# Crystals of space group P2/m: degree of spin polarisation near the Fermi level, maximum atomic spin moment and density of states near the Fermi level

Listed below are 15 crystals of space group P2/m with their degree of spin polarisation near the Fermi level, maximum atomic spin moment and density of states near the Fermi level, as computed with WC in FLEUR MaX-R8.1. The structures used here had been relaxed previously with a separate method, PBEsol. The column of mean atomic mass depends only on the formula of each crystal, not on the calculations.

```
crystal     mean atomic mass (u)  degree of spin polarisation (%)  max. spin moment of an atom (μB)  DOS within 0.2 eV of the Fermi level (states/eV per atom)
MnCrB8                      19.3                            33.42                               0.5                                                       0.21
ZrTi2VN4                    36.7                             0.54                               0.8                                                       0.44
MnCr3S4                     42.4                            11.78                               2.8                                                       0.79
Al2CoNi                     42.9                            30.59                               0.6                                                       0.72
MnFe3                       55.6                            42.10                               2.1                                                       1.08
Co5Ni                       58.9                            71.51                               1.7                                                       1.08
MnCr3Se4                    65.9                            19.15                               3.7                                                       0.62
MnCr3Te4                    90.2                            16.47                               3.6                                                       0.62
FeCoNiPt                    92.1                            53.28                               2.9                                                       0.87
Co4CuPdPt2                  99.5                            68.33                               1.8                                                       1.09
Co2RhIr                    103.2                            39.88                               1.8                                                       1.48
Co2PtRh                    104.0                            56.85                               1.9                                                       1.38
Co4PdPt2Ru                 104.2                            31.79                               1.9                                                       1.30
Co4PdPt2Rh                 104.4                            58.22                               1.9                                                       1.10
FeNiPt2                    126.2                            59.13                               3.0                                                       0.94
```

Co2RhIr has the highest density of states near the Fermi level in the table, 1.48 states/eV per atom. The lowest value, 0.21 states/eV per atom, belongs to MnCrB8. A higher mean atomic mass tends to accompany a higher density of states near the Fermi level, though not in every case. Although FeNiPt2 has a higher mean atomic mass than Co2RhIr (126.2 u and 103.2 u), its density of states near the Fermi level of 0.94 states/eV per atom is lower than the 1.48 states/eV per atom of Co2RhIr. The 3 crystals that contain rhodium have a mean density of states near the Fermi level of 1.32 states/eV per atom, the others a mean of 0.81 states/eV per atom.